**Crystals that contain sulfur with their calculated minimum direct gaps**

Below are 8 crystals that contain sulfur with their minimum direct gaps. The values come from RPBE calculations run in ABINIT. Before these calculations, the structures had been relaxed with PBEsol. The mean atomic mass is not a calculated result. It follows from the chemical formula.

```
crystal    structure  mean atomic mass (u)  minimum direct gap (eV)
Mg2SiS4       spinel                  29.3                      1.3
Cd2SeS        P6_3mc                  84.0                      0.9
Zn2SeS         P-4m2                  60.4                      1.8
Li2YBiS4        C2/m                  55.0                      2.5
Zn2SeS        P6_3mc                  60.4                      1.7
Li2LuBiS4       C2/m                  65.8                      2.5
ZrHf2TiS8      I-42m                  62.7                      0.8
HfPbSO2         Pmm2                  89.9                      1.6
```

Knowing the mean atomic mass of a crystal here says little about its minimum direct gap.